Calculated values of electron affinity and minimum direct gap follow for 8 sheets that contain chlorine. Method: HSE06@PBE. Program: GPAW 26.7.0. Relaxation of the structures was done first, with rev-vdW-DF2.

```
crystal	form	electron affinity (eV)	minimum direct gap (eV)
Ge2NCl	single layer	4.30	1.713
CaCl2	3 layers	1.81	7.147
ZnCl2	4 layers	3.13	5.754
CdSnCl4	2 layers	3.50	4.237
GeSnPCl	single layer	4.26	1.839
MgCl2	single layer	1.78	7.441
WCl2O2	single layer	5.67	3.365
PbCl2	parallel, Cl over Pb	3.99	4.326
```

The smallest minimum direct gap is that of Ge2NCl, 1.713 eV. The largest is that of MgCl2, 7.441 eV. As a rule, though with exceptions, a crystal with a larger minimum direct gap here has a smaller electron affinity. Not every pair follows the tendency. WCl2O2 has a larger minimum direct gap than Ge2NCl (3.365 eV and 1.713 eV), but its electron affinity is larger (5.67 eV and 4.30 eV).